VASP 6.6.1 calculations with r2SCAN give the minimum direct gap and effective hole mass of the 10 crystals that contain boron listed here.

```
crystal            minimum direct gap (eV)  hole mass (mₑ)
Sc4AlBN6 (P3m1)                      2.624            4.61
B3AsO6 (C2)                          5.479            3.32
RbZn2BCl2O3 (R32)                    4.766            2.00
Sc3Al2BN6 (P3m1)                     3.053            1.82
KBH4 (F-43m)                         6.798            1.55
Al2Ga3BN6 (P3m1)                     3.284            0.64
YGaBN3 (P3m1)                        2.094            0.60
Al4B3As6N (R3m)                      0.302            0.30
GaB5As6 (Pmm2)                       0.705            0.27
B4AsP3 (Amm2)                        1.464            0.26
```

Extremes of effective hole mass: Sc4AlBN6 at 4.61 mₑ and B4AsP3 at 0.26 mₑ. Crystals with a larger effective hole mass mostly have a larger minimum direct gap as well. An exception is Sc4AlBN6: its effective hole mass is larger than that of KBH4 (4.61 mₑ against 1.55 mₑ), yet its minimum direct gap is smaller (2.624 eV against 6.798 eV).